Calculated surface energy and density of states near the Fermi level of films with (110) faces

The data cover 16 films with (110) faces. Their surface energy and density of states near the Fermi level were computed in Quantum ESPRESSO at the PBE level.

| crystal | crystal structure | film | surface energy (J/m²) | DOS within 0.2 eV of the Fermi level (states/eV per atom) |
|---|---|---|---|---|
| ZrS(110) | P4/nmm | 7.7 Å | 0.63 | 0.56 |
| NbNiSi(110) | half-Heusler | 4.0 Å | 1.95 | 1.22 |
| PdPtSi2(110) | Pmc2_1 | 9.2 Å | 1.07 | 0.35 |
| LaAlGe(110) | I4_1md | 7.7 Å | 0.95 | 0.51 |
| CuSnP2(110) | I-42d | 3.9 Å | 0.63 | 0.62 |
| TaWMo(110) | Fmm2 | 3.9 Å | 3.10 | 1.20 |
| In2TeSe(110) | P4/mmm | 6.1 Å | 0.09 | 0.39 |
| WMo6(110) | C2/m | 4.3 Å | 2.93 | 1.17 |
| Al2AgPd(110) | Heusler | 11.1 Å | 0.82 | 0.28 |
| ScZnAlPd(110) | F-43m | 6.8 Å | 1.17 | 0.64 |
| YCu(110) | CsCl type | 12.3 Å | 1.07 | 0.79 |
| Fe(110) | bcc | 8.0 Å | 2.43 | 1.08 |
| MoSiGe(110) | I4mm | 6.9 Å | 1.88 | 0.73 |
| NiCu(110) | CsCl type | 10.0 Å | 1.76 | 1.39 |
| NbMnN(110) | I4_1md | 4.5 Å | 1.88 | 0.69 |
| LaC2(110) | I4/mmm | 11.2 Å | 0.55 | 0.37 |

The surface energy ranges from 0.09 J/m² for In2TeSe(110) to 3.10 J/m² for TaWMo(110). The density of states near the Fermi level and the surface energy tend to rise together. Where the density of states near the Fermi level is higher, the surface energy is mostly higher too. Against the trend, the surface energy of ZrS(110) is lower than that of PdPtSi2(110), at 0.63 J/m² against 1.07 J/m². This holds although the density of states near the Fermi level of ZrS(110) is higher, at 0.56 states/eV per atom against 0.35 states/eV per atom. A mean surface energy of 2.64 J/m² holds for the 3 crystals that contain molybdenum. The remaining crystals give a mean of 1.15 J/m².